# Comparison of sheets that contain bromine by calculated electron affinity and minimum direct gap

Listed below are the electron affinity and minimum direct gap of 8 sheets that contain bromine, as calculated with LDA in SIESTA.

```
crystal           form  electron affinity (eV)  minimum direct gap (eV)
MgBr2     single layer                     2.3                    5.127
MgIBr     single layer                     2.4                    3.813
CuBr      single layer                     3.3                    2.033
Zn3CdBr8  single layer                     3.3                    3.577
HfBrN         2 layers                     4.4                    2.319
SnBrN     single layer                     4.9                    1.436
ZnSnBr6   single layer                     5.3                    1.850
ZnGeBr6   single layer                     5.6                    1.302
```

The electron affinity is largest for ZnGeBr6 (5.6 eV) and smallest for MgBr2 (2.3 eV). In most cases, the minimum direct gap is smaller where the electron affinity is larger. One deviation is seen for HfBrN compared with CuBr: the electron affinity is larger for HfBrN (4.4 eV) than for CuBr (3.3 eV), whereas the minimum direct gap of HfBrN (2.319 eV) is larger than that of CuBr (2.033 eV). A mean electron affinity of 4.7 eV is obtained for the 3 crystals that contain zinc, and one of 3.5 eV for the rest.